### Minimum direct gaps across crystals of space group I-4m2

For 15 crystals of space group I-4m2, the minimum direct gaps given below were calculated at the PBE level using Quantum ESPRESSO. The geometries were not optimised in these runs but taken from relaxations performed with PBEsol. The mean atomic mass column follows from the formulas and is not an outcome of the calculations.

```
crystal,minimum direct gap (eV),mean atomic mass (u)
HfSiO4,4.17,45
AlB2N3,3.61,15
ZrGeO4,3.44,38
YTaO4,3.15,56
Mg5Te3Se2,2.09,66
AlGa2P3,1.78,43
Al2InAsP2,1.77,51
Zn3Se2S,1.55,64
MgZn2O3,1.50,34
AlIn2P3,1.33,58
Mg3Cd2O5,0.95,38
YSc2InN4,0.77,44
Ga2InN3,0.75,49
Sc3Ti2N3O4,0.48,28
Si9Sn,0.26,37
```

For these crystals, mean atomic mass and minimum direct gap vary largely independently of one another. In terms of minimum direct gap, HfSiO4 (4.17 eV) and Si9Sn (0.26 eV) mark the two ends of the range.